None of the numbers below were measured. The elastic constant C44 and volume per atom of these 15 crystals of space group Fm-3m were calculated with MACE-MPA-0 in MACE 0.3.16.

```
crystal     C44 (GPa)  volume per atom (Å³)
ScPb2AsO6        68.0                  12.7
Ba2AlRuO6       100.5                  12.7
NaTa2BiO6        48.7                  13.1
Ba2TaGaO6       103.4                  13.6
Fe3Sn            85.9                  13.7
KYHf2O6          67.5                  13.8
Sr2NbAgO6        47.7                  14.1
Ba2TiPbO6        73.0                  14.6
BaSrZr2O6        73.9                  15.1
ZrZnF6           17.0                  17.2
Sc6Al2O          59.4                  19.3
Mg7Ta            45.1                  21.0
NaLi3             9.4                  24.1
Ba2ScNbSe6       10.1                  28.1
AcLa7            23.4                  37.9
```

Among the 9 crystals that contain oxygen, the mean volume per atom is 14.3 Å³. The remaining crystals average 23.7 Å³. A larger volume per atom mostly comes with a lower elastic constant C44. BaSrZr2O6 and NaTa2BiO6 go against this trend. BaSrZr2O6 has the larger volume per atom (15.1 Å³ against 13.1 Å³), yet its elastic constant C44 is higher, at 73.9 GPa against 48.7 GPa.